**Worked example: lattice parameter a, density and band gap for crystals of space group R-3m that contain bismuth**

We consider 8 crystals of space group R-3m that contain bismuth. For each of them, lattice parameter a, density and band gap were calculated with vdW-DF-C09, using SIESTA 5.4.2.

| crystal | a (Å) | density (g/cm³) | band gap (eV) |
|---|---|---|---|
| NaBiSe2 | 4.1901 | 6.1 | 1.20 |
| CsBiSe2 | 4.3118 | 6.3 | 1.12 |
| LiBiSe2 | 4.1060 | 6.5 | 0.97 |
| GeBi2Te4 | 4.3542 | 7.4 | 0.51 |
| Bi2Se3 | 4.1666 | 7.5 | 0.19 |
| Bi | 4.5406 | 10.0 | 0.00 |
| Bi2Sb2Se3 | 4.2423 | 7.2 | 0.00 |
| Bi2Sb2S3 | 4.1579 | 6.7 | 0.00 |

Some crystals here contain selenium, namely 5 of them. Their band gap averages 0.70 eV. The rest average 0.17 eV. There is a general trend between the band gap and the density. It is not strict, but a larger band gap mostly means a lower density. An exception to the trend: GeBi2Te4 has a larger band gap than Bi2Sb2S3 (0.51 eV against 0.00 eV), but a higher density (7.4 g/cm³ against 6.7 g/cm³). Next, compare Bi2Se3 with Bi2Sb2Se3. This comparison also goes against the tendency. The band gap is 0.19 eV for Bi2Se3 and 0.00 eV for Bi2Sb2Se3, so the band gap of Bi2Se3 is larger. The density is 7.5 g/cm³ for Bi2Se3 and 7.2 g/cm³ for Bi2Sb2Se3. Thus the density of Bi2Se3 is higher than that of Bi2Sb2Se3.